For 8 crystals of four elements, the table gives the degree of spin polarisation near the Fermi level and maximum atomic spin moment that LDA calculations in SIESTA yield. Before these calculations, the crystal structures were relaxed with rev-vdW-DF2. The formula alone fixes the mean atomic mass, so this column does not depend on the calculations.

| crystal | degree of spin polarisation (%) | max. spin moment of an atom (μB) | mean atomic mass (u) |
|---|---|---|---|
| VPt2Se3S3 (P3m1) | 73.8 | 1.377 | 86.02 |
| ZrVSe3S (P3m1) | 65.1 | 1.181 | 68.52 |
| ZrVSe2S2 (P-3m1) | 55.5 | 1.172 | 60.70 |
| FeWSeS3 (P3m1) | 42.8 | 1.575 | 69.14 |
| V2Te2SeS (P3m1) | 30.4 | 0.958 | 78.02 |
| TaRuPb2O6 (Pmm2) | 29.1 | 0.619 | 79.24 |
| ZnCu2SnO5 (P3m1) | 6.5 | 0.067 | 43.46 |
| Ti2Si3Sn2C3 (R3m) | 5.7 | 0.379 | 45.34 |

Crystals with a higher degree of spin polarisation near the Fermi level mostly have a larger maximum atomic spin moment as well. Compare ZrVSe3S with FeWSeS3: the degree of spin polarisation near the Fermi level is 65.1 % for ZrVSe3S and 42.8 % for FeWSeS3, while the maximum atomic spin moment is 1.181 μB and 1.575 μB. So the crystal with the higher degree of spin polarisation near the Fermi level here has the smaller maximum atomic spin moment. Of all entries, VPt2Se3S3 has the highest degree of spin polarisation near the Fermi level, at 73.8 %, and Ti2Si3Sn2C3 the lowest degree of spin polarisation near the Fermi level, at 5.7 %. Crystals that contain sulfur, 5 in this table, reach a mean degree of spin polarisation near the Fermi level of 53.5 %, while the others average 13.8 %.